Crystals that contain titanium: mean nearest-neighbour distance and density of states near the Fermi level

This entry covers 18 crystals that contain titanium. Their mean nearest-neighbour distance and density of states near the Fermi level come from LDA calculations run in VASP. The mean atomic mass needs no calculation, since the formula alone fixes it.

| crystal | structure | mean nearest-neighbour distance (Å) | DOS within 0.2 eV of the Fermi level (states/eV per atom) | mean atomic mass (u) |
|---|---|---|---|---|
| TiVC2 | P-6m2 | 2.011 | 0.343 | 30.7 |
| TiCrCN | P4/mmm | 2.027 | 0.824 | 31.5 |
| Ti4MoN5 | P-6m2 | 2.102 | 0.734 | 35.7 |
| HfTi4CN4 | R3m | 2.120 | 0.357 | 43.8 |
| TiNbMoN3 | Amm2 | 2.143 | 0.132 | 46.5 |
| ZrTiC | R3m | 2.155 | 0.508 | 50.4 |
| Zr2TiN3 | I4/mmm | 2.160 | 0.364 | 45.4 |
| TiTa2N | P4/nmm | 2.197 | 0.602 | 105.9 |
| HfTiC2 | R-3m | 2.197 | 0.150 | 62.6 |
| Ti2AlC | P6_3/mmc | 2.270 | 0.336 | 33.7 |
| TiSi | Pnma | 2.452 | 0.292 | 38.0 |
| TiPdRu2Si2 | P-6m2 | 2.480 | 0.926 | 68.8 |
| TiTaSi2 | R-3m | 2.505 | 0.600 | 71.2 |
| TiTaSi2Ge2 | F222 | 2.566 | 0.274 | 71.7 |
| TiTaAl4 | Amm2 | 2.686 | 0.409 | 56.1 |
| TiNbMo2 | F-43m | 2.719 | 0.999 | 83.2 |
| ZrTiSn2 | Pmn2_1 | 2.777 | 0.381 | 94.1 |
| ScTi6Mo | P-6m2 | 2.812 | 1.320 | 53.5 |

The largest mean nearest-neighbour distance belongs to ScTi6Mo, and the smallest to TiVC2. A higher mean atomic mass tends to come with a larger mean nearest-neighbour distance in this table. TiTa2N and ScTi6Mo go against this: TiTa2N has a mean atomic mass of 105.9 u and ScTi6Mo one of 53.5 u, but the mean nearest-neighbour distance is 2.197 Å for TiTa2N and 2.812 Å for ScTi6Mo, so that of TiTa2N is smaller.

These results do not settle whether each crystal can be made in practice, and some of the crystals are purely hypothetical.